The table lists the band gap and formation energy of 8 crystals of space group C2/m that contain phosphorus, all calculated with PBE+D3(BJ) in VASP 6.6.1.

| crystal | band gap (eV) | formation energy (eV/atom) |
|---|---|---|
| AsPS3 | 0.5 | −0.16 |
| B2PN | 0.4 | −0.25 |
| GeP | 0.3 | −0.02 |
| AsPSe3 | 0.3 | −0.06 |
| AsPTe3 | 0.2 | 0.05 |
| ZnPTe3 | 0.2 | 0.00 |
| AsP2 | 0.0 | 0.07 |
| AlB3P4 | 0.0 | 0.04 |

- On the whole, the band gap is smaller where the formation energy is higher, although the rule is not strict.
- AsPS3 and B2PN provide a counterexample. The formation energy of AsPS3 is higher (−0.16 eV/atom against −0.25 eV/atom), but the band gap of AsPS3 is larger (0.5 eV against 0.4 eV).
- The series AsPS3 0.5 eV, AsPSe3 0.3 eV, AsPTe3 0.2 eV changes only one element, each time for the next one down the group, and the band gap drops with every step.

Compared with measurement, PBE+D3(BJ) usually underestimates band gaps.